For 11 crystals of space group Cm that contain sulfur, the formation energy and band gap were computed with GPAW using r2SCAN. The values are collected in the table below.

\begin{tabular}{lrr}
\hline
crystal & formation energy (eV/atom) & band gap (eV) \\
\hline
MgZrS3 & -1.67 & 0.7 \\
Mg4TeSeS2 & -1.43 & 2.6 \\
Mg3Zn2Se2S3 & -1.31 & 2.9 \\
Mg6Te4SeS & -1.13 & 1.0 \\
MnCdS2 & -0.96 & 1.8 \\
Zn3Cd5Se4S4 & -0.80 & 1.2 \\
SnPb5Se3S3 & -0.63 & 0.5 \\
Pb2SeS & -0.62 & 0.7 \\
Zn3Sn2Se4S & -0.46 & 0.0 \\
HgPb3Se2S2 & -0.46 & 0.7 \\
Cu4Hg2GePbSe2S6 & -0.33 & 0.0 \\
\hline
\end{tabular}

Where the formation energy is higher, the band gap is usually smaller. Counter to this trend, the formation energy of MnCdS2 (-0.96 eV/atom) is higher than that of MgZrS3 (-1.67 eV/atom), and yet the band gap of MnCdS2 (1.8 eV) is larger than that of MgZrS3 (0.7 eV). A mean band gap of 1.8 eV holds for the 4 crystals that contain magnesium, and one of 0.7 eV for all other entries.